The formation energy and volume per atom of 8 crystals of space group Pmc2_1 were obtained from r2SCAN calculations run in VASP, and the results are tabulated here.

```
crystal,formation energy (eV/atom),volume per atom (Å³)
ZrNbSi2,-0.775,16.5
Rh2SiGe,-0.683,14.4
CoPtSi2,-0.598,13.2
CoPdSi2,-0.482,13.0
CoNiSi2,-0.465,11.7
PdRuGe2,-0.370,15.3
NiPdGe2,-0.341,14.7
VMoGe4,-0.116,15.4
```

The formation energy and the volume per atom appeared unrelated across the table. Splitting the table into the 3 crystals that contain cobalt and the rest gave mean volumes per atom of 12.6 Å³ and 15.3 Å³. The series CoNiSi2 11.7 Å³, CoPdSi2 13.0 Å³, CoPtSi2 13.2 Å³ differed in one element only, taken from successive rows of one group. Each step down gave a higher volume per atom. The largest volume per atom in the table, 16.5 Å³, was found for ZrNbSi2. The smallest, 11.7 Å³, was found for CoNiSi2.